Table 1 gives calculated values of gap between filled and empty levels and maximum atomic spin moment for 7 point defects in crystals that contain sulfur. The calculations used r2SCAN and were run in GPAW. All calculations start from structures that had been relaxed with PBEsol.

```
crystal	crystal structure	defect	gap between filled and empty levels (eV)	max. spin moment of an atom (μB)
NaH3SO5	Cc	10% N	3.13	0.3
MnS	R-3m	S vacancy, cell of 27 atoms	1.13	4.2
Ge2Se3S	C2	V-doped, cell of 36 atoms	0.87	1.0
Rb2GeS3	C2/m	16.7% Br	0.54	0.2
Ga4SeS3	Pm	Ga interstitial, cell of 33 atoms	0.26	0.2
HfSO	P2_13	As-doped, cell of 24 atoms	0.15	0.3
CrCuS2	R3m	25% Co, +3% biaxial strain in the (0001) plane	0.00	2.8
```

Within this table, the maximum atomic spin moment and the gap between filled and empty levels show no evident correlation. At 3.13 eV, the gap between filled and empty levels of NaH3SO5 with 10% N is the largest in the set. At 0.00 eV, that of CrCuS2 with 25% Co is the smallest.